**Mean nearest-neighbour distance and density of states near the Fermi level for a set of crystals that contain indium**

Below are calculated values of the mean nearest-neighbour distance and density of states near the Fermi level for 9 crystals that contain indium. The method is PBE, and the program is the unnamed code.

| crystal | mean nearest-neighbour distance (Å) | DOS within 0.2 eV of the Fermi level (states/eV per atom) |
|---|---|---|
| Ga3InSb2P2 (R3m) | 2.50 | 0.035 |
| In4NiAg (I422) | 2.86 | 0.500 |
| In4Au (I4/mmm) | 3.16 | 0.411 |
| ZnIn (WC type) | 2.94 | 0.399 |
| Y2Al5In (I4/mmm) | 3.06 | 0.370 |
| InSn (Cmme) | 3.25 | 0.470 |
| In2NiCuAg4 (Pmm2) | 2.82 | 0.403 |
| Zr3InN4 (Pm-3m) | 2.32 | 0.305 |
| KNaInHg (P4/nmm) | 3.48 | 0.586 |

The density of states near the Fermi level is highest for KNaInHg, with 0.586 states/eV per atom. It is lowest for Ga3InSb2P2, with 0.035 states/eV per atom. In most cases, a larger mean nearest-neighbour distance goes with a higher density of states near the Fermi level. Compare In4Au with In4NiAg. The mean nearest-neighbour distance is larger for In4Au (3.16 Å) than for In4NiAg (2.86 Å). Still, the density of states near the Fermi level of In4Au is lower, at 0.411 states/eV per atom against 0.500 states/eV per atom.